**Mean nearest-neighbour distance, shear modulus and bulk modulus across crystals of three elements**

Calculations with PET-MAD-S 1.6 in UPET 0.3.1 gave the mean nearest-neighbour distance, shear modulus and bulk modulus listed here. The table holds 15 crystals of three elements.

```
crystal	structure	mean nearest-neighbour distance (Å)	shear modulus (GPa)	bulk modulus (GPa)
NaMoN3	cubic perovskite	2.1347	66.40	154.73
Pb5Te4Se	C2/m	3.1963	20.30	39.83
Cd2As2O7	C2/m	1.7819	37.62	104.25
Hg2PBr	R3m	2.5695	11.33	32.65
Ag2BrF	R-3m	2.5999	10.91	52.26
Sc5GaN6	C2/m	2.2047	150.64	204.70
Pb2SeS	Fd-3m	3.0231	24.58	51.77
KInSn	half-Heusler	3.1992	13.79	26.39
VMoSi2	Pmmm	2.5143	78.33	178.70
Si4GePb	Imm2	2.4435	39.59	69.18
Na2Zr3Cl8	R3m	2.6538	13.86	33.30
Mg4PbS5	I4/mmm	2.5743	43.67	71.97
ScInN2	P-1	2.2590	118.74	192.84
ZrSiC2	P-4m2	1.9981	59.11	170.25
Nb2Se8I	I422	2.5206	8.51	18.47
```

There is a tendency here. A larger mean nearest-neighbour distance mostly means a lower bulk modulus. The tendency does not hold for Pb2SeS and Nb2Se8I. The mean nearest-neighbour distance is 3.0231 Å for Pb2SeS and 2.5206 Å for Nb2Se8I. The bulk modulus is 51.77 GPa for Pb2SeS and 18.47 GPa for Nb2Se8I, so higher for Pb2SeS.

The largest mean nearest-neighbour distance in the table belongs to KInSn. The smallest belongs to Cd2As2O7. VMoSi2 and Nb2Se8I have nearly the same mean nearest-neighbour distance: 2.5143 Å and 2.5206 Å. Their bulk modulus differs clearly: 178.70 GPa against 18.47 GPa.